Calculated change in volume per atom and substitution energy of gallium-doped crystals that contain silicon

Below are change in volume per atom and substitution energy of 6 gallium-doped crystals that contain silicon, all computed with r2SCAN in the unnamed plane-wave code.

| crystal | crystal structure | defect | change in volume (%) | substitution energy (eV) |
|---|---|---|---|---|
| MgSiO3 | R-3 | Ga-doped, cell of 40 atoms | 1.97 | 5.205 |
| TaSi4C5 | P3m1 | Ga-doped, cell of 40 atoms | -0.92 | -0.305 |
| ThLaPt4Si4 | Cmmm | Ga-doped, cell of 30 atoms | 1.17 | 0.110 |
| WSi2 | I4/mmm | Ga-doped, cell of 27 atoms | 1.46 | 4.685 |
| VSiC2 | P3m1 | Ga-doped, cell of 48 atoms | 0.73 | 1.164 |
| NiSi2 | fluorite | Ga-doped, cell of 24 atoms | 4.42 | 3.637 |

Change in volume per atom ranges from -0.92 % for Ga-doped TaSi4C5 to 4.42 % for Ga-doped NiSi2. The substitution energy is mostly higher where the change in volume per atom is larger. Compare Ga-doped ThLaPt4Si4 with Ga-doped VSiC2. With 1.17 %, Ga-doped ThLaPt4Si4 has the larger change in volume per atom (against 0.73 %), yet its substitution energy of 0.110 eV is lower than the 1.164 eV of Ga-doped VSiC2.

The defects are neutral. Their energies are for atoms exchanged with the pure elements.